We report the maximum zone-centre phonon frequency without LO shift and bulk modulus of 9 crystals of space group C2/m that contain palladium. The values were obtained from PET-OMat-S calculations in UPET 0.3.1. Unlike the other columns, the mean atomic mass was not calculated but taken from the formula.

```json
[
  {"crystal": "LiFePd2O4", "max. phonon at Γ, no LO shift (cm⁻¹)": 605.0, "bulk modulus (GPa)": 105.12, "mean atomic mass (u)": 42},
  {"crystal": "Na4NiPdAs4", "max. phonon at Γ, no LO shift (cm⁻¹)": 314.8, "bulk modulus (GPa)": 28.19, "mean atomic mass (u)": 56},
  {"crystal": "Co2PdPtO4", "max. phonon at Γ, no LO shift (cm⁻¹)": 695.1, "bulk modulus (GPa)": 187.61, "mean atomic mass (u)": 60},
  {"crystal": "Fe3Ni2Pd", "max. phonon at Γ, no LO shift (cm⁻¹)": 279.0, "bulk modulus (GPa)": 157.29, "mean atomic mass (u)": 65},
  {"crystal": "Ni5Pd2", "max. phonon at Γ, no LO shift (cm⁻¹)": 246.9, "bulk modulus (GPa)": 189.06, "mean atomic mass (u)": 72},
  {"crystal": "NiPd", "max. phonon at Γ, no LO shift (cm⁻¹)": 249.8, "bulk modulus (GPa)": 177.77, "mean atomic mass (u)": 83},
  {"crystal": "CaLaPd4Ge4", "max. phonon at Γ, no LO shift (cm⁻¹)": 210.2, "bulk modulus (GPa)": 90.16, "mean atomic mass (u)": 90},
  {"crystal": "In2NiPd", "max. phonon at Γ, no LO shift (cm⁻¹)": 225.8, "bulk modulus (GPa)": 102.37, "mean atomic mass (u)": 99},
  {"crystal": "AgHgPd2", "max. phonon at Γ, no LO shift (cm⁻¹)": 183.1, "bulk modulus (GPa)": 115.80, "mean atomic mass (u)": 130}
]
```

No consistent trend connects the maximum zone-centre phonon frequency without LO shift with the bulk modulus in this table. Of all crystals listed, Ni5Pd2 has the highest bulk modulus (189.06 GPa), while Na4NiPdAs4 has the lowest bulk modulus (28.19 GPa). Whether all of these crystals can be made is not settled by such calculations. Some of them exist only on paper.